Volume per atom and band gap in a set of crystals of three elements

For 13 crystals of three elements we calculated the volume per atom and band gap with LDA, using CP2K, and the results are collected in the following table. Note for the mean atomic mass: it comes from the formula alone, not from the calculations.

```
crystal	structure	mean atomic mass (u)	volume per atom (Å³)	band gap (eV)
MgCdO2	P4/nmm	42.2	11.252	0.64
Ti3MoN2	Imm2	44.6	11.914	0.00
Y3GaN4	P-43m	49.1	15.716	0.36
Ti2SiGe	Pmmm	49.1	14.513	0.00
ZnSe2C2	Pc	49.5	14.792	0.00
KLaO2	R-3m	52.5	17.709	3.48
GaIn5N6	P3m1	60.7	14.599	0.00
Al2InAs3	P3m1	65.6	24.004	0.86
Ge6SnC	P3m1	70.8	20.088	0.00
InAgS2	R-3m	71.7	18.736	0.00
Hg3Pb2S5	I-4m2	117.6	27.772	0.49
LaYI6	R3	123.7	41.765	2.55
In4BiSb3	P-43m	129.2	34.423	0.00
```

The volume per atom and the mean atomic mass mostly rise together here. Y3GaN4 and GaIn5N6 go against this. Although Y3GaN4 has the larger volume per atom of the two, 15.716 Å³ against 14.599 Å³, its mean atomic mass is lower, 49.1 u against 60.7 u. The volume per atom spans from 11.252 Å³ for MgCdO2 to 41.765 Å³ for LaYI6.

With LDA, calculated band gaps tend to come out smaller than the measured values.